Elastic constant C33, Poisson's ratio and mean nearest-neighbour distance for a set of crystals of three elements

For 11 crystals of three elements we calculated the elastic constant C33, Poisson's ratio and mean nearest-neighbour distance with GFN1-xTB, running tblite, and the results are summarised below.

| crystal | structure | C33 (GPa) | Poisson's ratio | mean nearest-neighbour distance (Å) |
|---|---|---|---|---|
| In4As3P | P3m1 | 101 | 0.374 | 2.6099 |
| Ge5Sn4Pb | R3m | 94 | 0.353 | 2.5959 |
| In3AsP2 | I-4m2 | 82 | 0.349 | 2.5900 |
| In3AsP2 | P3m1 | 102 | 0.349 | 2.5866 |
| Ti3SeS2 | P-6m2 | 187 | 0.294 | 2.5608 |
| WSeS | P-6m2 | 84 | 0.227 | 2.4675 |
| Si3Ge2Sn | P3m1 | 131 | 0.325 | 2.4603 |
| GaInP2 | P3m1 | 148 | 0.301 | 2.4554 |
| V5CN4 | I4/m | 304 | 0.308 | 2.0013 |
| NbSi3C4 | P3m1 | 335 | 0.291 | 1.9392 |
| B2PN | R3m | 580 | 0.184 | 1.6977 |

- The highest elastic constant C33 belongs to B2PN (580 GPa), the lowest elastic constant C33 to In3AsP2 (I-4m2) (82 GPa).
- Crystals with a higher elastic constant C33 tend to have a smaller mean nearest-neighbour distance.
- One exception is In4As3P, whose elastic constant C33 of 101 GPa is higher than the 82 GPa of In3AsP2 (I-4m2), whilst its mean nearest-neighbour distance, 2.6099 Å, is larger than 2.5900 Å.
- In3AsP2 (P3m1) and WSeS go against the tendency too. Although the elastic constant C33 of In3AsP2 (P3m1) (102 GPa) is higher than that of WSeS (84 GPa), the mean nearest-neighbour distance of In3AsP2 (P3m1) (2.5866 Å) is larger than that of WSeS (2.4675 Å).